### Computed mean nearest-neighbour distance and surface energy across a set of films with (0001) faces

The table below lists the mean nearest-neighbour distance and surface energy of 12 films with (0001) faces, all calculated with PET-MAD-S 1.6+D3(BJ) in UPET.

| crystal | crystal structure | film | mean nearest-neighbour distance (Å) | surface energy (J/m²) |
|---|---|---|---|---|
| In2S3(0001) | R-3c | 11.6 Å | 2.553 | 0.338 |
| LuF3(0001) | P-3c1 | 10.3 Å | 2.234 | 0.774 |
| Sc2O3(0001) | P-3m1 | 5.5 Å | 2.113 | 0.883 |
| Ga2O3(0001) | R-3c | 9.0 Å | 1.869 | 1.451 |
| MoSn2(0001) | P6_222 | 7.4 Å | 2.837 | 1.468 |
| AlGaO3(0001) | R-3 | 4.4 Å | 1.800 | 1.522 |
| Rh2O3(0001) | R-3c | 4.6 Å | 1.917 | 1.881 |
| Al2O3(0001) | R-3c | 13.1 Å | 1.809 | 2.112 |
| WSi2(0001) | P6_222 | 6.6 Å | 2.547 | 2.436 |
| Ge3N4(0001) | P6_3/m | 7.7 Å | 1.787 | 2.462 |
| Si3N4(0001) | P6_3/m | 4.4 Å | 1.659 | 3.338 |
| B6P(0001) | R-3m | 7.9 Å | 1.722 | 3.394 |

Among these crystals, MoSn2(0001) has the largest mean nearest-neighbour distance, 2.837 Å, and Si3N4(0001) the smallest mean nearest-neighbour distance, 1.659 Å. Crystals with a higher surface energy tend to have a smaller mean nearest-neighbour distance. One deviation concerns WSi2(0001) and Ga2O3(0001), where the surface energy is higher for WSi2(0001) (2.436 J/m², compared with 1.451 J/m² for Ga2O3(0001)) but the mean nearest-neighbour distance of WSi2(0001) (2.547 Å) is larger than that of Ga2O3(0001) (1.869 Å). For WSi2(0001) and Ge3N4(0001), the surface energy is nearly identical (2.436 J/m² and 2.462 J/m²), whereas the mean nearest-neighbour distance differs markedly (2.547 Å and 1.787 Å).